Calculated density and volume per atom for crystals that contain zirconium

Below you'll find 11 crystals that contain zirconium with their density and volume per atom. These are calculated values. The method was PBEsol, run in Quantum ESPRESSO. The mean atomic mass column comes straight from the formula, not from any calculation.

```
crystal,structure,mean atomic mass (u),density (g/cm³),volume per atom (Å³)
ZrSi2N4,R3m,29,4.66,10.356
Zr3Ti2NbN6,C2/m,46,6.99,10.823
Zr4HfV2N7,Cm,53,8.13,10.839
ZrTa2N3,P-6m2,83,12.36,11.085
ZrHf2MoN4,P2/m,75,11.22,11.102
Zr2FeNi3,R-3m,69,8.51,13.484
ZrTi3Si2Ge2,Pm,55,5.74,15.777
ZrHfTiNbSi4,Pm,65,6.83,15.883
ZrCuGe2,P4/nmm,75,7.76,16.054
Zr6Al2Co,P-62m,73,6.25,19.485
BaY2Zr,P-6m2,102,5.32,31.699
```

For volume per atom, BaY2Zr is at the top with 31.699 Å³. ZrSi2N4 is at the bottom with 10.356 Å³. Crystals with a higher mean atomic mass mostly have a larger volume per atom as well. It is a tendency, not a strict rule. ZrTa2N3 and ZrHfTiNbSi4 go against this. ZrTa2N3 has the higher mean atomic mass, 83 u against 65 u. Yet its volume per atom is smaller, 11.085 Å³ against 15.883 Å³. Another exception is ZrHf2MoN4 compared with ZrTi3Si2Ge2. ZrHf2MoN4 has the higher mean atomic mass, at 75 u against 55 u. Its volume per atom is nonetheless smaller, at 11.102 Å³ against 15.777 Å³ for ZrTi3Si2Ge2. The mean volume per atom is 10.841 Å³ for the 5 crystals that contain nitrogen. It is 18.730 Å³ for all others.